### Summary of mean nearest-neighbour distance, density and maximum zone-centre phonon frequency without LO shift for crystals that contain cobalt

Using LAMMPS with EAM, we calculated the mean nearest-neighbour distance, density and maximum zone-centre phonon frequency without LO shift of 9 crystals that contain cobalt. The table summarizes the values.

| crystal | structure | mean nearest-neighbour distance (Å) | density (g/cm³) | max. phonon at Γ, no LO shift (cm⁻¹) |
|---|---|---|---|---|
| Ta2Co | antifluorite | 2.55 | 13.749 | 252.3 |
| Co10NiPd5 | Pm | 2.53 | 9.864 | 281.3 |
| CoCuAg2 | Ama2 | 2.65 | 9.631 | 214.9 |
| Co3Pd | C2/m | 2.54 | 9.589 | 282.7 |
| Co3Ni3Pd | R3 | 2.50 | 9.337 | 272.9 |
| FeCoNi | P2/m | 2.50 | 8.568 | 308.0 |
| FeCo2 | I4/mmm | 2.51 | 8.529 | 261.9 |
| Fe3Co2 | C2/m | 2.45 | 8.300 | 305.2 |
| Fe3CoNi2 | P3m1 | 2.45 | 8.282 | 290.7 |

The maximum zone-centre phonon frequency without LO shift ranges from 214.9 cm⁻¹ for CoCuAg2 to 308.0 cm⁻¹ for FeCoNi. In most cases, a higher maximum zone-centre phonon frequency without LO shift goes together with a smaller mean nearest-neighbour distance. Comparing Co3Pd with Co3Ni3Pd shows an exception. The maximum zone-centre phonon frequency without LO shift of Co3Pd is higher (282.7 cm⁻¹ against 272.9 cm⁻¹), while its mean nearest-neighbour distance is larger (2.54 Å against 2.50 Å). Another exception is FeCoNi compared with Fe3CoNi2. The maximum zone-centre phonon frequency without LO shift of FeCoNi is higher, at 308.0 cm⁻¹ versus 290.7 cm⁻¹, but its mean nearest-neighbour distance (2.50 Å) is larger than that of Fe3CoNi2 (2.45 Å). The 4 crystals that contain iron have a mean maximum zone-centre phonon frequency without LO shift of 291.4 cm⁻¹. For the others, the mean is 260.8 cm⁻¹.